# Calculated volume per atom and density of crystals that contain oxygen

Calculations with PBE in VASP 6.6.1 give the volume per atom and density of the 7 crystals that contain oxygen collected in the table. Note the difference in kind: the mean atomic mass comes from the formula, not from the calculations.

```
crystal  structure  mean atomic mass (u)  volume per atom (Å³)  density (g/cm³)
CaO         I4_1md                    28                 14.12              3.3
Be3CdO4      P-62c                    25                  9.97              4.2
Hf2SiO6       C222                    53                 20.79              4.3
Nb3Si2O      P-6m2                    58                 15.79              6.2
Mg5ZnO6      P-3m1                    24                  9.65              4.1
ZnGa4O2      P-3m1                    54                 15.22              5.9
Nb2Si2O       C2/m                    52                 14.32              6.0
```

On the whole, the mean atomic mass is higher where the density is higher, though the tendency is not without exceptions. An exception is Be3CdO4: its density is higher than that of CaO (4.2 g/cm³ against 3.3 g/cm³), yet its mean atomic mass is lower (25 u against 28 u). Although the atoms of CaO are heavier on average than those of Be3CdO4, CaO has the lower density. The reason is its larger volume per atom, 14.12 Å³ compared with 9.97 Å³, since density equals mean atomic mass over volume per atom. Of all the crystals listed, Nb3Si2O has the highest density (6.2 g/cm³) and CaO the lowest (3.3 g/cm³).